## Maximum atomic spin moments for a set of crystals of space group P-4m2

We calculated the maximum atomic spin moments of 12 crystals of space group P-4m2 with r2SCAN, using VASP. The results are given in the table. The crystal structures had been relaxed beforehand with PBE. The mean atomic mass needs no calculation. It follows from the formula.

| crystal | max. spin moment of an atom (μB) | mean atomic mass (u) |
|---|---|---|
| DyLuPt2Bi2 | 4.705 | 190.93 |
| LaGdPt2Bi2 | 6.826 | 184.05 |
| MnHgTe2 | 4.404 | 127.68 |
| Co3Pt3Mo2 | 1.781 | 119.24 |
| Mn3IrN | 3.357 | 74.21 |
| Mn3SnO | 4.110 | 59.90 |
| Mn3SnN | 3.256 | 59.51 |
| Mn3AgN | 3.675 | 57.34 |
| Zr2TiNbO8 | 0.427 | 37.60 |
| V3C2F | 1.264 | 32.64 |
| ZrV3O8 | 1.126 | 31.00 |
| Ti3VO8 | 1.050 | 26.88 |

Of all entries, LaGdPt2Bi2 has the largest maximum atomic spin moment (6.826 μB). Zr2TiNbO8 has the smallest (0.427 μB). There is a tendency for the mean atomic mass to increase with the maximum atomic spin moment. Mn3AgN and Co3Pt3Mo2 go against this tendency. The maximum atomic spin moment of Mn3AgN is larger (3.675 μB against 1.781 μB), yet its mean atomic mass is lower (57.34 u against 119.24 u). ZrV3O8 and Zr2TiNbO8 likewise depart from the trend. Of the two, ZrV3O8 has the larger maximum atomic spin moment (1.126 μB and 0.427 μB). The mean atomic mass of ZrV3O8 (31.00 u) is nonetheless lower than that of Zr2TiNbO8 (37.60 u).